For this exercise we took 11 crystals of space group Pm and calculated their effective electron mass and band gap with LDA, using PySCF 2.15.1. The results are in the table. The structures used here came from an earlier relaxation with rev-vdW-DF2. Unlike the other columns, the mean atomic mass needed no calculation. We worked it out from the formula.

| crystal | electron mass (mₑ) | mean atomic mass (u) | band gap (eV) |
|---|---|---|---|
| Ge3SnSe4 | 0.22 | 81.56 | 0.50 |
| Ge7SnSe5S3 | 0.24 | 69.88 | 0.71 |
| Mo4Te3Se4S | 0.58 | 92.88 | 0.62 |
| W4Te7S | 0.47 | 138.38 | 0.60 |
| Sn4SeS3 | 0.20 | 81.25 | 0.61 |
| Ge2Sn2TeS3 | 0.35 | 75.81 | 0.38 |
| Sn4TeSe2S | 0.21 | 99.06 | 0.42 |
| Ge7SnTe2Se5S | 0.22 | 81.83 | 0.46 |
| Ge4Se3S | 0.22 | 69.94 | 0.69 |
| Ge3SnTe2S2 | 0.27 | 81.99 | 0.46 |
| Ge7SnTeSe5S2 | 0.23 | 75.86 | 0.56 |

In this set of crystals, the effective electron mass told us little about the mean atomic mass. We saw no clear pattern between them. The effective electron mass was largest for Mo4Te3Se4S at 0.58 mₑ and smallest for Sn4SeS3 at 0.20 mₑ. Keep in mind that LDA usually gives band gaps that are smaller than the measured values.